Crystals of space group Cm that contain tungsten: formation energy, density and volume per atom

For 12 crystals of space group Cm that contain tungsten, the formation energy, density and volume per atom below were computed with PBEsol using GPAW. The mean atomic mass is not a calculated result but follows from the formula.

```
crystal	mean atomic mass (u)	formation energy (eV/atom)	density (g/cm³)	volume per atom (Å³)
W4MoC5	89.1	-0.244	14.43	10.3
Ta2W4CN5	98.3	-0.606	15.85	10.3
WSiC2	59.0	0.294	8.51	11.5
WMoSi3Ge	72.8	-0.413	8.80	13.7
W4Si5Ge3	91.1	-0.268	10.83	14.0
NbW3Si6Ge2	79.8	-0.380	9.46	14.0
WMoSi2Ge2	80.2	-0.312	9.43	14.1
TaW2Si4Ge2	89.6	-0.328	10.45	14.2
HfW3Si5	96.7	-0.310	10.91	14.7
TaAl7CuW2	72.8	-0.127	8.11	14.9
WMoAs2P2	81.9	-0.342	8.72	15.6
WSiSn	110.2	0.073	11.22	16.3
```

In this table, formation energy and volume per atom show no clear relation. At the extremes of formation energy stand WSiC2 with 0.294 eV/atom and Ta2W4CN5 with -0.606 eV/atom.